Entropy at 298 K, transverse speed of sound and heat capacity at 300 K of crystals of two elements

Let us work through a set of 9 crystals of two elements. Their entropy at 298 K, transverse speed of sound and heat capacity at 300 K were calculated with UPET 0.3.1 at the PET-OMAD-S level and are listed below.

| crystal | structure | entropy at 298 K (J/(K·mol of atoms)) | transverse speed of sound (km/s) | isobaric heat capacity at 300 K (J/(K·mol of atoms)) |
|---|---|---|---|---|
| Li2S | antifluorite | 20.0 | 4.30 | 21.51 |
| SiGe | P3m1 | 26.3 | 3.40 | 21.66 |
| NbAs | I4_1md | 28.6 | 3.05 | 23.29 |
| ZrSe | WC type | 30.4 | 3.27 | 23.63 |
| Mg2Ge | antifluorite | 30.6 | 3.36 | 23.94 |
| NbW | CsCl type | 33.4 | 2.12 | 23.85 |
| Nb3Os | Pm-3n | 33.6 | 2.81 | 23.89 |
| ZrOs2 | P6_3/mmc | 37.4 | 2.19 | 24.22 |
| ZnTe | wurtzite | 41.1 | 2.02 | 24.26 |

Comparing the columns, crystals with a higher transverse speed of sound mostly have a lower entropy at 298 K. Compare Mg2Ge and NbAs. Mg2Ge has the higher transverse speed of sound, 3.36 km/s against 3.05 km/s. But its entropy at 298 K, 30.6 J/(K·mol of atoms), is higher than the 28.6 J/(K·mol of atoms) of NbAs.